Below are formation energy, transverse speed of sound and Poisson's ratio of 7 crystals that contain niobium. All values were calculated in MACE with MACE-MPA-0.

| crystal | structure | formation energy (eV/atom) | transverse speed of sound (km/s) | Poisson's ratio |
|---|---|---|---|---|
| Nb3CoAgMo3 | R3 | 0.14 | 2.623 | 0.34 |
| NbCo2Cu | P3m1 | 0.22 | 2.223 | 0.36 |
| NbCrWN3 | P3m1 | -0.56 | 3.711 | 0.32 |
| NbWMo3 | Fmm2 | -0.05 | 3.045 | 0.34 |
| Ta5NbN3 | Cm | -0.90 | 2.718 | 0.34 |
| Ti3Nb2Ru5 | P2/m | -0.54 | 2.706 | 0.36 |
| Ta3NbCr8 | P3m1 | -0.10 | 2.696 | 0.34 |

On the whole, the formation energy is lower where the transverse speed of sound is higher. NbWMo3 is an exception: its transverse speed of sound is higher than that of Ti3Nb2Ru5 (3.045 km/s against 2.706 km/s), yet its formation energy is higher (-0.05 eV/atom against -0.54 eV/atom).

Although Ta5NbN3 and Ta3NbCr8 have almost equal transverse speed of sound (2.718 km/s, 2.696 km/s), the formation energy is -0.90 eV/atom for Ta5NbN3 and -0.10 eV/atom for Ta3NbCr8. NbCo2Cu has the highest formation energy (0.22 eV/atom), Ta5NbN3 the lowest formation energy (-0.90 eV/atom).